### Tantalum vacancies: computed maximum gap near the Fermi level, maximum atomic spin moment, outward shift of the neighbours and defect formation energy

The table lists 6 tantalum vacancies. For each, it gives the maximum gap near the Fermi level, maximum atomic spin moment, outward shift of the neighbours and defect formation energy. The values were calculated with PBEsol in Quantum ESPRESSO.

```
crystal,crystal structure,defect,max. gap near the Fermi level (eV),max. spin moment of an atom (μB),mean outward shift of neighbours (Å),defect formation energy (eV)
Ta3NbO10,P1,"Ta vacancy (site 1 of 3), cell of 27 atoms",1.211,0.286,-0.259,13.32
LiTaO3,R3c,"Ta vacancy, cell of 39 atoms",2.425,0.828,0.260,18.49
ScTaO4,Pc,"Ta vacancy, cell of 23 atoms",2.514,0.538,-0.034,14.11
KTaO3,cubic perovskite,"Ta vacancy, cell of 34 atoms",2.722,0.421,0.122,18.71
YTaO4,P2/c,"Ta vacancy, cell of 23 atoms",2.818,0.792,0.249,17.64
YScTa2O8,P2,"Ta vacancy (site 1 of 2), cell of 23 atoms",2.917,0.723,0.287,17.66
```

A larger outward shift of the neighbours generally went with a larger maximum atomic spin moment. This was a tendency, not a strict rule. The Ta vacancy in KTaO3 went against this. Its outward shift of the neighbours was larger than that of the Ta vacancy in ScTaO4 (0.122 Å against -0.034 Å). Yet its maximum atomic spin moment was smaller: 0.421 μB against 0.538 μB. The outward shift of the neighbours was largest for the Ta vacancy in YScTa2O8 (0.287 Å) and smallest for the Ta vacancy in Ta3NbO10 (-0.259 Å).

The defects carried no charge. Their energies assumed atoms were exchanged with the pure elements.